## Calculated minimum direct gap and effective electron mass for crystals of space group Cm that contain nitrogen

This table holds minimum direct gap and effective electron mass of 6 crystals of space group Cm that contain nitrogen. Each value is an r2SCAN result from VASP. Structures come from an earlier relaxation with PBE.

<table>
<tr><th>crystal</th><th>minimum direct gap (eV)</th><th>electron mass (mₑ)</th></tr>
<tr><td>ScGaN2</td><td>3.218</td><td>0.358</td></tr>
<tr><td>YGaN2</td><td>2.295</td><td>0.296</td></tr>
<tr><td>YScGa2N4</td><td>1.732</td><td>0.205</td></tr>
<tr><td>ZrTi5N4O6</td><td>2.042</td><td>1.366</td></tr>
<tr><td>Al6PN5</td><td>1.130</td><td>0.278</td></tr>
<tr><td>Y3Al3In2N8</td><td>1.856</td><td>0.270</td></tr>
</table>

Of all entries, ZrTi5N4O6 shows the largest effective electron mass (1.366 mₑ) and YScGa2N4 the smallest (0.205 mₑ). Mostly, the effective electron mass is larger in crystals whose minimum direct gap is larger. Against the trend, ScGaN2 has a larger minimum direct gap than ZrTi5N4O6, 3.218 eV against 2.042 eV, and an effective electron mass that is smaller, 0.358 mₑ against 1.366 mₑ. Mean effective electron mass: 0.257 mₑ for the 3 crystals that contain yttrium, 0.667 mₑ for the others.